**Calculated density and mean nearest-neighbour distance across crystals that contain arsenic**

We computed density and mean nearest-neighbour distance with PET-OMAD-S in UPET 0.3.1 for 11 crystals that contain arsenic, and the table gives the results. The mean atomic mass simply comes from the formula and is not an output of the calculations.

| crystal | structure | density (g/cm³) | mean atomic mass (u) | mean nearest-neighbour distance (Å) |
|---|---|---|---|---|
| Al6AsP5 | P3m1 | 2.600 | 33 | 2.3740 |
| Ga2In2SbAs2P | C2 | 5.375 | 84 | 2.4717 |
| AlGaAsN | Pmm2 | 4.800 | 46 | 2.0958 |
| GaIn3As3N | Pm | 5.843 | 82 | 2.3180 |
| Cd2SiSnAs4 | Fmm2 | 5.394 | 84 | 2.4739 |
| CsLu2AsC | P4mm | 6.037 | 114 | 2.6369 |
| Al2GaIn2As4P | Cm | 4.686 | 68 | 2.4606 |
| HgSbAs | R3m | 8.338 | 132 | 2.8354 |
| Al3InAs3P | Cm | 4.005 | 56 | 2.4271 |
| AlInAsN | P3m1 | 5.114 | 58 | 2.2058 |
| CsAsCl4 | Cmmm | 2.833 | 58 | 2.6166 |

For the mean nearest-neighbour distance, the extremes are HgSbAs (2.8354 Å) and AlGaAsN (2.0958 Å). On the whole, the mean atomic mass follows the mean nearest-neighbour distance: a crystal with a larger mean nearest-neighbour distance usually has a higher mean atomic mass.

Look at CsAsCl4 and GaIn3As3N to see that the rule is not strict: CsAsCl4 has a larger mean nearest-neighbour distance (2.6166 Å against 2.3180 Å), but a lower mean atomic mass (58 u against 82 u). AlInAsN and Al6AsP5 form one more exception. Although Al6AsP5 has the larger mean nearest-neighbour distance (2.3740 Å, compared with 2.2058 Å for AlInAsN), the mean atomic mass of Al6AsP5 is lower, at 33 u against 58 u.